I've put the band gap, effective electron mass and effective hole mass of 10 crystals of three elements into the table below. The figures come from mBJ calculations run in VASP 6.6.1. Bear in mind that the structures were relaxed with a different method, r2SCAN, before these runs. Just to be clear, the mean atomic masses are not computed results but are simply derived from the formulae.

```
crystal	structure	band gap (eV)	electron mass (mₑ)	hole mass (mₑ)	mean atomic mass (u)
NaGeI3	R3m	1.394	0.29	0.2	95.3
Cd5Se4S	R3m	1.948	0.18	0.5	91.0
WPb3O6	Fm-3m	1.210	0.51	0.3	90.1
GaInSe2	I222	0.376	0.46	0.5	85.6
Tl2SnCl6	Fm-3m	3.192	0.65	1.3	82.2
Mg3TeSe2	P6_3mc	2.930	0.27	0.7	59.7
Ga2CdS4	I-4	3.526	0.30	0.7	54.3
SiSn3O8	R-3	2.680	0.25	2.5	42.7
NbNO	C2/m	2.233	1.17	1.4	41.0
Mg2ZnO3	P3m1	3.790	0.45	1.4	27.0
```

Broadly, the larger the band gap, the lower the mean atomic mass, though the rule is not strict. Tl2SnCl6 has a larger band gap than NbNO (3.192 eV against 2.233 eV), but its mean atomic mass, 82.2 u, is higher than that of NbNO, 41.0 u. The band gap is largest for Mg2ZnO3, at 3.790 eV, and smallest for GaInSe2, at 0.376 eV.